The 7 crystals with the rock-salt structure in the table come with their degree of spin polarisation near the Fermi level and density of states near the Fermi level. These are LDA (VWN) results from FLEUR. The geometries come from an earlier relaxation with PBEsol. The mean atomic mass is not a calculated result. It follows from the formula.

```json
[
  {"crystal": "GdAs", "mean atomic mass (u)": 116, "degree of spin polarisation (%)": 30, "DOS within 0.2 eV of the Fermi level (states/eV per atom)": 0.11},
  {"crystal": "GdP", "mean atomic mass (u)": 94, "degree of spin polarisation (%)": 33, "DOS within 0.2 eV of the Fermi level (states/eV per atom)": 0.11},
  {"crystal": "CoO", "mean atomic mass (u)": 37, "degree of spin polarisation (%)": 68, "DOS within 0.2 eV of the Fermi level (states/eV per atom)": 2.00},
  {"crystal": "GdN", "mean atomic mass (u)": 86, "degree of spin polarisation (%)": 63, "DOS within 0.2 eV of the Fermi level (states/eV per atom)": 0.06},
  {"crystal": "TbTe", "mean atomic mass (u)": 143, "degree of spin polarisation (%)": 95, "DOS within 0.2 eV of the Fermi level (states/eV per atom)": 7.67},
  {"crystal": "DyAs", "mean atomic mass (u)": 119, "degree of spin polarisation (%)": 98, "DOS within 0.2 eV of the Fermi level (states/eV per atom)": 7.53},
  {"crystal": "FeS", "mean atomic mass (u)": 44, "degree of spin polarisation (%)": 64, "DOS within 0.2 eV of the Fermi level (states/eV per atom)": 1.52}
]
```

In this table, degree of spin polarisation near the Fermi level and density of states near the Fermi level tend to rise together. An example against the trend: GdN has a degree of spin polarisation near the Fermi level of 63 %, GdAs one of 30 %. The density of states near the Fermi level of GdN is 0.06 states/eV per atom, which is lower than 0.11 states/eV per atom for GdAs. Along GdN 63 %, GdP 33 %, GdAs 30 %, every step down the group gives a lower value of degree of spin polarisation near the Fermi level. The 3 crystals that contain gadolinium have a mean degree of spin polarisation near the Fermi level of 42 %. The others average 81 %.